Using MACE with MACE-MPA-0, change in volume per atom and distance to the site's neighbours were calculated for 10 point defects in crystals that contain nitrogen. The table gives the results.

```
crystal	crystal structure	defect	change in volume (%)	mean distance to neighbours (Å)
TaNbN2	Pmm2	Se-doped, cell of 24 atoms	5.24	2.4281
ScN	rock salt	S-doped, cell of 32 atoms	2.87	2.4243
CuPN2	I-42d	25% Ge	31.36	2.3709
SiGeN2O	P2_1	16.7% As	2.82	2.3234
Sc2GaN3	P-3m1	In-doped, cell of 24 atoms	0.97	2.2931
MgCN2	P6_3/mmc	In-doped, cell of 72 atoms	-0.34	2.2761
LiH3C3N3ClO3	R3m	S-doped, cell of 56 atoms	-0.27	2.0617
Ga3AlN4	P3m1	O-doped, cell of 32 atoms	0.84	2.0582
GaN	wurtzite	5.56% Zn	0.41	2.0393
CuCSN	P6_3mc	Si-doped, cell of 32 atoms	0.74	1.6244
```

A larger change in volume per atom tends to come with a larger distance to the site's neighbours in this set. Not every pair fits. Si-doped CuCSN has 0.74 % for the change in volume per atom and In-doped MgCN2 has −0.34 %, but the distance to the site's neighbours of Si-doped CuCSN (1.6244 Å) is smaller than that of In-doped MgCN2 (2.2761 Å). Of all entries, CuPN2 with 25% Ge has the largest change in volume per atom (31.36 %) and In-doped MgCN2 the smallest (−0.34 %).